## Crystals that contain silver: mean nearest-neighbour distance and effective hole mass

The 6 crystals that contain silver in the following table were each treated with PBE in GPAW 26.7.0, and the table shows the calculated mean nearest-neighbour distance and effective hole mass.

| crystal | structure | mean nearest-neighbour distance (Å) | hole mass (mₑ) |
|---|---|---|---|
| KAgBr2 | P-3m1 | 3.050 | 1.17 |
| SrAgSeBr | P4/nmm | 2.950 | 0.55 |
| CuAgHgI4 | P222 | 2.715 | 0.58 |
| AlAgTeSe | Cc | 2.554 | 0.27 |
| Na3AgO | Pm-3m | 2.526 | 0.32 |
| NaAg3Ge2S6 | P1 | 2.352 | 1.51 |

The largest mean nearest-neighbour distance here is that of KAgBr2, 3.050 Å, and the smallest is found for NaAg3Ge2S6, 2.352 Å. The effective hole mass and the mean nearest-neighbour distance do not appear to be related in any clear way for these crystals.